Computed maximum gap near the Fermi level and maximum atomic spin moment of selected point defects in crystals that contain magnesium

The maximum gap near the Fermi level and maximum atomic spin moment in this table were calculated for 9 point defects in crystals that contain magnesium with PBE. The calculations were run in SIESTA 5.4.2. The calculations start from structures that had been relaxed beforehand with r2SCAN.

| crystal | crystal structure | defect | max. gap near the Fermi level (eV) | max. spin moment of an atom (μB) |
|---|---|---|---|---|
| MgZn3O4 | P3m1 | 16.7% Ag | 0.4 | 0.6 |
| MgSiO3 | R3c | F-doped, cell of 40 atoms | 3.5 | 0.4 |
| Mg2Sn3O8 | P6_3mc | Au-doped, cell of 26 atoms | 0.8 | 0.5 |
| Mg3Zn5O8 | Cm | Ag-doped, cell of 32 atoms | 1.1 | 0.3 |
| MgZnO2 | P-6m2 | 12.5% N | 0.7 | 0.5 |
| Mg2Cd2Te3Se | C2 | Bi-doped, cell of 32 atoms | 0.8 | 0.6 |
| Mg3ZnO4 | Cmmm | Zn vacancy, cell of 31 atoms | 3.8 | 0.2 |
| MgS | P6_3mc | Mg interstitial, cell of 65 atoms | 2.5 | 0.0 |
| MgZn2O3 | R3 | Cu-doped, cell of 24 atoms | 0.9 | 0.6 |

In general, the maximum atomic spin moment tends to be smaller where the maximum gap near the Fermi level is larger, though not in every case. Not every pair follows the pattern. For Cu-doped MgZn2O3 and MgZnO2 with 12.5% N, the maximum gaps near the Fermi level are 0.9 eV and 0.7 eV, so Cu-doped MgZn2O3 has the larger maximum gap near the Fermi level, yet the maximum atomic spin moments are 0.6 μB and 0.5 μB, and the maximum atomic spin moment of Cu-doped MgZn2O3 is the larger one.